The table below lists the formation energy and density of 18 crystals of space group Cmmm that contain palladium, calculated with PBEsol in VASP 6.6.1. Mean atomic masses are included for reference. They follow from the formula and are not outputs of the calculations.

```
crystal     formation energy (eV/atom)  mean atomic mass (u)  density (g/cm³)
Fe7PdPt8                       −0.1911                   129             15.7
Pd2Ir                           0.1335                   135             15.6
MnFePdPt                       −0.0259                   103             12.4
SrPd3Pt2                       −0.4393                   133             12.2
AgPd3                          −0.0214                   107             11.8
MnPd7                          −0.0960                   100             11.5
MnPd5                          −0.1373                    98             11.3
In3Au2Pd                       −0.2064                   141             11.1
SrPd4Pt                        −0.3876                   118             10.8
Nb3Pd                          −0.1803                    96              9.6
Al3Pd5                         −0.8558                    77              9.0
Pd2PbO3                        −0.5028                    78              8.9
CaZrPd2Pb                      −0.5934                   110              8.9
Ta2PdO6                        −2.2079                    63              8.8
AlIn3Pd2                       −0.4330                    97              8.0
BaSrPd4As4                     −0.7853                    95              7.9
Ni3PdSi8                       −0.3935                    42              5.1
MgPdF4                         −2.1967                    34              4.6
```

The formation energy ranges from −2.2079 eV/atom for Ta2PdO6 to 0.1335 eV/atom for Pd2Ir. As a rule, the crystals whose density is higher are also those whose formation energy is higher. The tendency is not without exceptions.

Not every pair follows the trend, however. SrPd3Pt2 has a higher density than Nb3Pd, with 12.2 g/cm³ compared with 9.6 g/cm³, but its formation energy of −0.4393 eV/atom is lower than the −0.1803 eV/atom of Nb3Pd. Another exception is found for Al3Pd5 and Ni3PdSi8. Although Al3Pd5 has the higher density, at 9.0 g/cm³ against 5.1 g/cm³, its formation energy of −0.8558 eV/atom is lower than the −0.3935 eV/atom obtained for Ni3PdSi8. CaZrPd2Pb and Ta2PdO6 differ little in density, with 8.9 g/cm³ and 8.8 g/cm³ respectively, but considerably in formation energy, with −0.5934 eV/atom and −2.2079 eV/atom.

The calculations give no indication of whether each of these crystals can be produced. Some of them have so far been described only in theory.